**A table of minimum optical phonon frequency, maximum zone-centre phonon frequency without LO shift, density and formation energy for crystals that contain titanium**

We start with a table of 12 crystals that contain titanium. Its columns show the minimum optical phonon frequency, maximum zone-centre phonon frequency without LO shift, density and formation energy, each calculated with MACE at the MACE-MPA-0 level.

```
crystal	structure	min. optical phonon at Γ (cm⁻¹)	max. phonon at Γ, no LO shift (cm⁻¹)	density (g/cm³)	formation energy (eV/atom)
Ti2AlGa	Cmmm	121.73	307	5.04	-0.451
Ti2Mo2CN3	Imm2	120.62	523	7.06	-0.821
TiNbCr2N2	P4mm	120.41	537	6.92	-0.960
ZrTiSiGe	Pm	118.52	331	5.89	-0.741
SrTiAl2O6	P-3m1	98.34	894	4.11	-2.917
TiO2	P3_121	74.67	922	2.24	-3.176
Sr3TiNb2O9	P-3m1	64.64	663	5.38	-3.047
Zr2TiNbSi4	Pmm2	60.06	349	5.42	-0.523
Zr3TiSe8	P-43m	47.96	238	5.54	-1.030
BaEuHfTiO6	F-43m	-116.03	772	7.48	-3.367
TiTaO4	P-4m2	-136.43	609	7.69	-2.888
Hf2Ti3O10	C2/m	-175.89	662	7.30	-3.206
```

As a rule, crystals with a higher formation energy have a lower maximum zone-centre phonon frequency without LO shift, though there are exceptions. Compare SrTiAl2O6 with Hf2Ti3O10. Although SrTiAl2O6 has the higher formation energy of the two (-2.917 eV/atom and -3.206 eV/atom), its maximum zone-centre phonon frequency without LO shift of 894 cm⁻¹ is higher than the 662 cm⁻¹ of Hf2Ti3O10. Of the crystals in the table, TiO2 has the highest maximum zone-centre phonon frequency without LO shift, at 922 cm⁻¹, and Zr3TiSe8 has the lowest, at 238 cm⁻¹. The 6 crystals that contain oxygen have a mean maximum zone-centre phonon frequency without LO shift of 754 cm⁻¹, while the rest have a mean of 381 cm⁻¹. Two crystals can share nearly the same formation energy and still differ in maximum zone-centre phonon frequency without LO shift: SrTiAl2O6 has -2.917 eV/atom and 894 cm⁻¹, while TiTaO4 has -2.888 eV/atom and 609 cm⁻¹. The phonon frequencies are given in the table, and negative entries deserve a closer look. Each one stands for an imaginary frequency, and the presence of such a frequency means the structure is not stable in this form. It is worth remembering that not all of these crystals need to be makeable, and calculations of this kind cannot tell us which are. Some exist only on paper.